**Point defects in crystals that contain oxygen: distance to the site's neighbours and change in volume per atom**

Calculations with PET-OMat-S in UPET 0.3.1 gave the distance to the site's neighbours and change in volume per atom of 12 point defects in crystals that contain oxygen. The table shows the results.

| crystal | crystal structure | defect | mean distance to neighbours (Å) | change in volume (%) |
|---|---|---|---|---|
| Al3GaO6 | Cm | Ge-doped, cell of 40 atoms | 1.7831 | 0.044 |
| BaSn2PbO6 | I-42m | Ta-doped, cell of 30 atoms | 2.0152 | 0.229 |
| AlCuO2 | P6_3/mmc | Pd-doped, cell of 32 atoms | 2.0081 | 0.648 |
| InAg3O2 | R-3m | Mg-doped, cell of 24 atoms | 1.9022 | -1.393 |
| GaInO3 | R3 | 25% Zn | 1.9393 | -2.872 |
| Zn3CdO4 | Pm | Sn-doped, −1.5% biaxial strain in the (001) plane, cell of 32 atoms | 2.1286 | 0.934 |
| ZrTiO4 | P2_1 | V-doped, cell of 24 atoms | 2.0566 | -0.546 |
| Ca3GeO | Imma | Bi-doped, cell of 30 atoms | 3.4446 | 1.607 |
| SiO2 | P3_221 | 16.7% Sb | 2.0049 | 6.753 |
| VAg3O4 | C2/c | Mg-doped, cell of 32 atoms | 2.0554 | -1.349 |
| LaCuSbO | P4/nmm | 25% Ge | 2.4100 | -4.900 |
| ScAlO3 | R32 | Zn-doped, cell of 40 atoms | 2.1669 | 1.775 |

In this table, the change in volume per atom of SiO2 with 16.7% Sb is the largest, at 6.753 %. That of LaCuSbO with 25% Ge is the smallest, at -4.900 %. We find no clear link between the distance to the site's neighbours and the change in volume per atom here. Compare Pd-doped AlCuO2 and SiO2 with 16.7% Sb. Their distance to the site's neighbours is almost equal, at 2.0081 Å and 2.0049 Å. Their change in volume per atom differs, at 0.648 % and 6.753 %.